### Calculated density and mean nearest-neighbour distance for crystals of space group P2_1/m

Using Quantum ESPRESSO 7.5 with PBEsol, we calculated the density and mean nearest-neighbour distance for 19 crystals of space group P2_1/m. The table shows what came out. We list the mean atomic mass for reference. It is worked out from the formula, not from the calculations.

| crystal | density (g/cm³) | mean atomic mass (u) | mean nearest-neighbour distance (Å) |
|---|---|---|---|
| PbSeO3 | 7.11 | 66.8 | 1.87 |
| TaVO5 | 5.78 | 44.6 | 1.80 |
| TiMoSi2 | 5.86 | 50.0 | 2.51 |
| KHS | 1.81 | 24.1 | 1.87 |
| Na2H3CO4F | 2.21 | 13.1 | 1.36 |
| BaPbS2O6 | 5.45 | 50.5 | 1.75 |
| Hf3TiN4 | 12.14 | 79.9 | 2.18 |
| Al4CuRu | 4.74 | 45.4 | 2.48 |
| ZrTiSe4 | 5.96 | 75.8 | 2.60 |
| YHO2 | 4.68 | 30.5 | 1.62 |
| TaW | 18.38 | 182.4 | 2.75 |
| Al2Cu | 4.59 | 39.2 | 2.57 |
| Al2Ni | 4.69 | 37.6 | 2.47 |
| BaSb2 | 6.24 | 127.0 | 3.11 |
| ZrHfS4 | 5.64 | 66.3 | 2.55 |
| Pd2SiGe | 8.56 | 78.4 | 2.45 |
| NaHS | 1.86 | 18.7 | 1.78 |
| Ni2SiGe | 7.27 | 54.5 | 2.29 |
| TiW | 12.24 | 115.9 | 2.69 |

Of the crystals in the table, BaSb2 has the largest mean nearest-neighbour distance, at 3.11 Å, and Na2H3CO4F has the smallest mean nearest-neighbour distance, at 1.36 Å. Crystals with a higher mean atomic mass mostly have a larger mean nearest-neighbour distance as well. The tendency does not hold everywhere. Compare PbSeO3 and Al2Cu: the mean atomic mass is 66.8 u for PbSeO3 and 39.2 u for Al2Cu, while the mean nearest-neighbour distance is 1.87 Å for PbSeO3 and 2.57 Å for Al2Cu, so the mean nearest-neighbour distance of PbSeO3 is smaller. TiMoSi2 (50.0 u) and BaPbS2O6 (50.5 u) match closely in mean atomic mass. In mean nearest-neighbour distance they are clearly apart, with 2.51 Å and 1.75 Å.